### Degree of spin polarisation near the Fermi level, maximum atomic spin moment and volume per atom: values for crystals that contain manganese

This table collects calculated degree of spin polarisation near the Fermi level, maximum atomic spin moment and volume per atom for 15 crystals that contain manganese. All values come from PBE calculations carried out in VASP.

```
crystal             degree of spin polarisation (%)  max. spin moment of an atom (μB)  volume per atom (Å³)
MnCo3 (Pmmm)                                      0                               1.5                  10.7
Mn3Ge (Cu3Au type)                               48                               1.8                  12.1
MnCu2SnS4 (I-42m)                                18                               4.1                  20.7
VMnB4 (Pmmm)                                      9                               1.7                   7.7
MnNi4Pt2Ru (Pmm2)                                 4                               3.6                  12.9
MnFe2Pt3 (P2/m)                                  21                               3.6                  14.3
MnCo4Ni3 (P-4m2)                                 48                               3.0                  11.1
Mn3GaFe3Ge (P4mm)                                21                               2.1                  12.1
MnPd2Sb (Heusler)                                18                               4.0                  16.9
La2MnCoO6 (R-3)                                  96                               2.9                  11.8
Mn6AlGe (P4/mmm)                                 32                               1.8                  12.1
MnAgP (P-62m)                                    29                               3.9                  16.4
Mn2AlInCo4 (R-3m)                                53                               2.8                  12.5
Mn6GaGe (P4/mmm)                                 29                               2.0                  12.2
MnFeNi4Pt2 (Pmm2)                                33                               3.6                  12.6
```

As a rule, though not without exceptions, the crystals whose volume per atom is larger also have the larger maximum atomic spin moment. Compared with MnCo4Ni3, Mn6GaGe has the larger volume per atom (12.2 Å³ against 11.1 Å³) and yet the smaller maximum atomic spin moment (2.0 μB against 3.0 μB). The volume per atom ranges from 7.7 Å³ for VMnB4 to 20.7 Å³ for MnCu2SnS4.